Below, 10 point defects in crystals that contain silicon are listed together with their density of states near the Fermi level and maximum shift of a host atom, which were obtained from GFN1-xTB calculations in tblite.

\begin{tabular}{lrrrr}
\hline
crystal & crystal structure & defect & DOS within 0.4 eV of the Fermi level (states/eV per atom) & max. shift of a host atom (Å) \\
\hline
Si6SnC & R3m & Sn vacancy, cell of 31 atoms & 0.331 & 0.5 \\
Si3C & P-4m2 & C-on-Si antisite (next to 2 C), +1.2\% biaxial strain in the (001) plane, cell of 32 atoms & 0.199 & 0.3 \\
TaSi4C5 & P3m1 & Si vacancy (site 2 of 4), cell of 39 atoms & 0.319 & 0.6 \\
SiGe4C & P3m1 & Si-on-Ge antisite (site 3 of 4), cell of 24 atoms & 0.154 & 0.0 \\
Si2Ge7Sn & R3m & Ge-on-Sn antisite, cell of 40 atoms & 0.075 & 0.2 \\
Si2Ge3C3 & P3m1 & Ge vacancy (site 2 of 3), cell of 31 atoms & 0.175 & 0.5 \\
Si3Ge2SnC2 & P3m1 & Ge vacancy (site 2 of 2), cell of 31 atoms & 0.204 & 0.6 \\
Si4Ge4SnC & Cm & Si vacancy (site 3 of 4), cell of 29 atoms & 0.240 & 1.9 \\
Si3Ge6Sn & R3m & Sn-on-Ge antisite (site 6 of 6), cell of 30 atoms & 0.097 & 0.2 \\
Si6Ge5C & P3m1 & C interstitial, cell of 37 atoms & 0.172 & 0.4 \\
\hline
\end{tabular}

Of all entries, the Sn vacancy in Si6SnC has the highest density of states near the Fermi level, at 0.331 states/eV per atom, while the Ge-on-Sn antisite in Si2Ge7Sn has the lowest, at 0.075 states/eV per atom. Crystals with a higher density of states near the Fermi level tend to have a larger maximum shift of a host atom as well. One exception is given by the Sn vacancy in Si6SnC, whose density of states near the Fermi level (0.331 states/eV per atom) is higher than that of the Ge vacancy in Si3Ge2SnC2 (0.204 states/eV per atom) while its maximum shift of a host atom (0.5 Å) is smaller than that of the Ge vacancy in Si3Ge2SnC2 (0.6 Å). Among the crystals, 7 contain germanium. Their mean density of states near the Fermi level is 0.160 states/eV per atom, against 0.283 states/eV per atom for the remainder.